In this exercise we look at 15 crystals of space group R3 that contain nitrogen. Their band gap and formation energy were calculated with PBE, using VASP, and are listed in the table.

| crystal | band gap (eV) | formation energy (eV/atom) |
|---|---|---|
| Al2GaN3 | 3.19 | −1.09 |
| Si3Ge3N8 | 2.84 | −0.47 |
| Hf3Si3N8 | 2.76 | −1.15 |
| Sc3Al2GaN6 | 2.70 | −1.29 |
| Al4GaInN6 | 2.47 | −0.96 |
| Zr3Si3N8 | 2.44 | −1.10 |
| AlGa2N3 | 2.41 | −0.78 |
| Al2InN3 | 1.84 | −0.83 |
| Sc2AlN3 | 1.83 | −1.55 |
| Sc5AlN6 | 0.81 | −1.68 |
| Ge3Sn3N8 | 0.46 | 0.24 |
| ZrHfMo4N6 | 0.00 | −0.75 |
| Zr6CN3 | 0.00 | −1.26 |
| Zr6PC2N | 0.00 | −0.93 |
| TaWMoN3 | 0.00 | −0.53 |

In this table, no clear link between the formation energy and the band gap can be seen. Averaged over the 3 crystals that contain scandium, the formation energy is −1.51 eV/atom, compared with −0.80 eV/atom for the rest.

With PBE, calculated band gaps usually come out smaller than the measured values.